Calculated volume per atom, formation energy and density of crystals of space group I-4m2 that contain arsenic

For 10 crystals of space group I-4m2 that contain arsenic, the table gives the volume per atom, formation energy and density. These are calculated values, obtained with PBE in VASP 6.6.1. The mean atomic mass is not a result of the calculations. It follows directly from the formula of each crystal. Keep in mind that such calculations cannot show whether every one of these crystals can be made, and some are known only on paper.

| crystal | volume per atom (Å³) | formation energy (eV/atom) | mean atomic mass (u) | density (g/cm³) |
|---|---|---|---|---|
| Sc2AsPO8 | 11.43 | -2.56 | 27.0 | 3.9 |
| TaSi2AsO8 | 10.83 | -2.29 | 36.7 | 5.6 |
| LaGeAs | 24.75 | -0.79 | 95.5 | 6.4 |
| BaAgRhAs2 | 23.01 | -0.51 | 99.6 | 7.2 |
| BaCoCuAs2 | 20.81 | -0.50 | 81.9 | 6.5 |
| YAl2Ga4AsN8 | 12.76 | -0.50 | 38.0 | 4.9 |
| GaIn4As2P3 | 26.52 | -0.25 | 77.2 | 4.8 |
| GaIn4As5 | 28.43 | -0.25 | 90.4 | 5.3 |
| Ga5Sb4As | 28.72 | -0.18 | 91.1 | 5.3 |
| GaIn2As2N | 22.62 | -0.03 | 77.2 | 5.7 |

- Of all the crystals in the table, Ga5Sb4As has the largest volume per atom, 28.72 Å³, and TaSi2AsO8 the smallest, 10.83 Å³.
- There is a tendency for the mean atomic mass and the volume per atom to rise together: crystals with a higher mean atomic mass usually have a larger volume per atom.
- BaAgRhAs2 and GaIn4As5 go against this. Although BaAgRhAs2 has the higher mean atomic mass of the two (99.6 u and 90.4 u), its volume per atom of 23.01 Å³ is smaller than the 28.43 Å³ of GaIn4As5.
- The 3 crystals that contain indium have a mean volume per atom of 25.86 Å³, the others one of 18.90 Å³.